### Point defects in crystals that contain germanium: density of states near the Fermi level, distance to the site's neighbours and change in volume per atom

Below are 12 point defects in crystals that contain germanium. For each one the table gives the density of states near the Fermi level, distance to the site's neighbours and change in volume per atom, as calculated with PBEsol in GPAW 26.7.0.

```
crystal,crystal structure,defect,DOS within 0.4 eV of the Fermi level (states/eV per atom),mean distance to neighbours (Å),change in volume (%)
Ti2SiGe,Cmmm,12.5% Nb,0.6,2.8085,1.12
Hf4Co7Ge6,Im-3m,12.5% Ti,0.5,2.7253,-0.86
TiWGe2,Pmm2,6.25% Ga,0.5,2.8027,0.00
Pt3Ge2,Cmcm,12.5% Bi,0.4,2.7561,3.09
NaAlGe,P4/nmm,12.5% Hf,0.3,3.2440,-0.57
BaGe5,Imma,5% As,0.3,2.6530,0.46
Si4Ge3Sn,P3m1,25% Al,0.2,2.4695,3.30
Si3GeC2,P3m1,"Sb-doped, cell of 24 atoms",0.2,2.2063,2.77
Si6GeC,Pm,"Sb-doped, cell of 32 atoms",0.2,2.2239,1.58
Si2GeSnC2,P3m1,25% As,0.2,2.0457,-1.41
Si8Ge7C,Amm2,14.3% Sb,0.2,2.5581,2.52
SnGeSiC,P3m1,"11.1% B, −3% biaxial strain in the (0001) plane",0.1,1.9742,0.52
```

At the top end of the distance to the site's neighbours range sits NaAlGe with 12.5% Hf with 3.2440 Å, and at the bottom end sits SnGeSiC with 11.1% B with 1.9742 Å. On the whole, density of states near the Fermi level and distance to the site's neighbours go together here: where the density of states near the Fermi level is higher, the distance to the site's neighbours is usually larger too. Exceptions exist. Take Hf4Co7Ge6 with 12.5% Ti: its density of states near the Fermi level, 0.5 states/eV per atom, is higher than that of NaAlGe with 12.5% Hf, 0.3 states/eV per atom. Yet its distance to the site's neighbours, 2.7253 Å, is smaller than that of NaAlGe with 12.5% Hf, 3.2440 Å. A mean distance to the site's neighbours of 2.2016 Å applies to the 5 crystals that contain carbon, against 2.7799 Å for all other entries.